Calculations with VASP at the r2SCAN level furnish the density of states near the Fermi level, change in volume per atom and distance to the site's neighbours of the 16 point defects in crystals that contain oxygen collected in the following table.

```
crystal      crystal structure                      defect  DOS within 0.4 eV of the Fermi level (states/eV per atom)  change in volume (%)  mean distance to neighbours (Å)
CsOs2O6                  Fd-3m  Ba-doped, cell of 36 atoms                                                      0.549                 -1.15                           2.9594
Sr2TiTaO6               P4/mmm                    12.5% Bi                                                      0.259                  0.70                           2.8202
Zr3O                    P6_322  Se-doped, cell of 24 atoms                                                      0.643                  5.00                           2.5693
LaCeO2                    R-3m  Sr-doped, cell of 28 atoms                                                      1.107                  0.01                           2.5470
Na3InO2                   Pmmm  Pb-doped, cell of 24 atoms                                                      0.221                  0.83                           2.4420
CdO                  rock salt                    12.5% In                                                      0.059                  0.98                           2.2640
ZnCuO2                    P3m1                      25% Bi                                                      0.508                  7.42                           2.2299
Ca3Cu2Cl2O4             I4/mmm                       25% P                                                      0.319                 16.53                           2.2241
Ag5Pb2O6                 P-31m                    16.7% In                                                      0.078                 -1.58                           2.1939
InAuO2                    R-3m                     7.14% N                                                      0.258                 -0.27                           2.1043
CoPtO2                    R-3m                      25% Ag                                                      0.193                  1.63                           2.0978
TiRuO4                 P-42_1m                     6.25% N                                                      0.483                  1.15                           2.0606
HfTiW2O8                  Cmm2                     6.25% H                                                      0.327                 -0.43                           2.0077
IrRuO4                    Cmmm  Sb-doped, cell of 24 atoms                                                      0.450                  1.41                           1.9920
IrO2                  P4_2/mnm  Ru-doped, cell of 24 atoms                                                      0.471                 -0.39                           1.9752
VO2                   P4_2/mnm                     12.5% W                                                      0.348                  3.32                           1.9214
```

Of the crystals in the table, Sr-doped LaCeO2 has the highest density of states near the Fermi level, at 1.107 states/eV per atom, and CdO with 12.5% In the lowest, at 0.059 states/eV per atom. The density of states near the Fermi level does not appear to follow the distance to the site's neighbours in any consistent way here. Although the distance to the site's neighbours of CdO with 12.5% In, 2.2640 Å, is close to that of ZnCuO2 with 25% Bi, 2.2299 Å, their densities of states near the Fermi level differ markedly, at 0.059 states/eV per atom and 0.508 states/eV per atom.